# Calculated maximum shift of a host atom, defect formation energy and outward shift of the neighbours for point defects in crystals that contain tantalum

For 14 point defects in crystals that contain tantalum, I give the maximum shift of a host atom, defect formation energy and outward shift of the neighbours below. These are calculated values, obtained with r2SCAN+D3(BJ) as implemented in the unnamed plane-wave code.

| crystal | crystal structure | defect | max. shift of a host atom (Å) | defect formation energy (eV) | mean outward shift of neighbours (Å) |
|---|---|---|---|---|---|
| Ba2LaTaO6 | R-3 | Ba vacancy, cell of 29 atoms | 0.18 | 9.549 | 0.167 |
| TaWMoS6 | P3m1 | S-on-W antisite, cell of 36 atoms | 0.16 | 6.474 | 0.057 |
| ZrTa5C6 | P-3m1 | Zr vacancy, cell of 47 atoms | 0.07 | 6.139 | 0.051 |
| TaBiS4 | Cm | Ta vacancy, cell of 35 atoms | 1.17 | 5.006 | −0.092 |
| TaInO4 | P2/c | O vacancy (next to 1 In and 2 Ta), cell of 23 atoms | 0.68 | 4.985 | −0.138 |
| TiTaMo2S8 | Pmm2 | S-on-Mo antisite (site 1 of 2), cell of 24 atoms | 0.21 | 4.452 | 0.100 |
| HfTaTeSe3 | Pm | Se vacancy (site 4 of 6), cell of 23 atoms | 0.09 | 3.944 | −0.056 |
| TaMo3S8 | Pmm2 | S vacancy (site 1 of 4), cell of 23 atoms | 0.05 | 3.542 | −0.017 |
| TaWMo2S8 | Imm2 | S vacancy (site 2 of 4), cell of 23 atoms | 0.05 | 3.541 | −0.017 |
| Ta2W2TeS7 | P3m1 | S vacancy (site 5 of 7), cell of 35 atoms | 0.55 | 3.097 | 0.200 |
| Ta3NbSeS7 | P3m1 | S vacancy (site 6 of 7), cell of 35 atoms | 0.63 | 2.810 | 0.246 |
| TiTaAl2 | P4/mmm | Ta vacancy, cell of 31 atoms | 0.02 | 1.693 | −0.017 |
| TaSn2Se4S2 | P3m1 | Se vacancy (site 3 of 4), cell of 35 atoms | 0.62 | 1.604 | −0.016 |
| TaSe2 | P6_3/mmc | Se vacancy, cell of 23 atoms | 0.53 | 1.090 | 0.240 |

The S vacancy in Ta3NbSeS7 has the largest outward shift of the neighbours here (0.246 Å), while the O vacancy in TaInO4 has the smallest (−0.138 Å). I find no clear link between the defect formation energy and the outward shift of the neighbours for these crystals.

The defects are neutral, and their energies are for atoms exchanged with the pure elements.